# Results for crystals that contain arsenic: volume per atom and density

We calculate the volume per atom and density of 6 crystals that contain arsenic with r2SCAN+D4, using the unnamed plane-wave code, and collect the results in the table below. Unlike the other columns, the mean atomic mass results from the formula alone.

| crystal | structure | volume per atom (Å³) | mean atomic mass (u) | density (g/cm³) |
|---|---|---|---|---|
| In4Bi3As | P-43m | 35.43 | 145.1 | 6.80 |
| InAs | zinc blende | 28.21 | 94.9 | 5.58 |
| GaAs | wurtzite | 22.46 | 72.3 | 5.35 |
| Ga2SbAs | Cm | 25.39 | 84.0 | 5.50 |
| In2BiAs | P-4m2 | 32.89 | 128.4 | 6.48 |
| In4BiAs3 | P-43m | 30.50 | 111.6 | 6.08 |

The volume per atom is largest for In4Bi3As, at 35.43 Å³, and smallest for GaAs, at 22.46 Å³. Sorting the crystals by mean atomic mass gives exactly the same order as sorting them by volume per atom, without exception. The 3 crystals that contain bismuth have a mean volume per atom of 32.94 Å³, and the others have one of 25.35 Å³.